## Table of density, volume per atom and formation energy for crystals that contain sodium

This table gives the density, volume per atom and formation energy of 9 crystals that contain sodium, as obtained from SevenNet-0+D3(BJ) calculations carried out in SevenNet. The mean atomic mass in the table is not a result of the calculations. It follows directly from the chemical formula.

```
crystal,mean atomic mass (u),density (g/cm³),volume per atom (Å³),formation energy (eV/atom)
KNaF2 (R-3m),25.02,2.680,15.502,-2.77
CsNaF2 (R-3m),48.47,4.174,19.285,-2.64
NaSr3BiO6 (R-3c),53.71,5.789,15.406,-2.27
NaLaTi2O6 (Amm2),35.36,5.005,11.733,-3.15
NaPF4 (Cmcm),21.66,2.350,15.303,-2.33
NaLaZr2O6 (Pmma),44.03,5.333,13.710,-3.23
NaTa3O8 (Pmmn),57.82,6.716,14.295,-2.77
NaSr3SbO6 (R-3c),45.78,5.196,14.631,-2.52
NaLaS2 (R-3m),56.51,3.825,24.529,-1.98
```

Looking down the table, one sees that the volume per atom mostly follows the formation energy: crystals with a higher formation energy usually have a larger volume per atom. NaSr3SbO6 is an exception to this trend: its formation energy is higher than that of KNaF2 (-2.52 eV/atom against -2.77 eV/atom), yet its volume per atom is smaller (14.631 Å³ against 15.502 Å³). The highest formation energy in the table belongs to NaLaS2, with -1.98 eV/atom, and the lowest formation energy to NaLaZr2O6, with -3.23 eV/atom.